We calculate maximum atomic spin moment and maximum gap near the Fermi level for 12 point defects in crystals that contain sulfur with SCAN, running VASP, and list the results below. Before these calculations, another method, PBEsol, relaxes the crystal structures.

\begin{tabular}{lrrrr}
\hline
crystal & crystal structure & defect & max. spin moment of an atom (μB) & max. gap near the Fermi level (eV) \\
\hline
AlGaIn2S6 & R3 & Cd-doped, cell of 30 atoms & 0.1 & 1.35 \\
Bi2SO2 & I4/mmm & N-doped, cell of 25 atoms & 0.1 & 1.13 \\
Be3CdSe3S & R3m & Cd vacancy, cell of 31 atoms & 0.3 & 2.65 \\
SnPS3 & – & 25\% Tl, sheet & 0.2 & 1.55 \\
K3NaS2O8 & P-3m1 & H interstitial, cell of 29 atoms & 0.3 & 2.01 \\
MnCr2S4 & spinel & Cr vacancy, cell of 27 atoms & 4.0 & 0.60 \\
NbCu3Se2S2 & Cmm2 & Nb vacancy, cell of 31 atoms & 0.2 & 0.95 \\
MoTeS & – & 14.3\% P, sheet & 0.2 & 0.72 \\
Mg3TeSeS & P3m1 & Sb-doped, cell of 24 atoms & 0.3 & 0.28 \\
Ga4Se3S & – & Cd-doped, sheet, cell of 32 atoms & 0.1 & 1.79 \\
MgCdS2 & R3m & As-doped, cell of 28 atoms & 0.3 & 1.48 \\
Al2CS & P3m1 & Sn-doped, cell of 36 atoms & 0.2 & 1.06 \\
\hline
\end{tabular}

We find no clear link between the maximum gap near the Fermi level and the maximum atomic spin moment for these crystals. The maximum gap near the Fermi level is largest for the Cd vacancy in Be3CdSe3S (2.65 eV) and smallest for Sb-doped Mg3TeSeS (0.28 eV).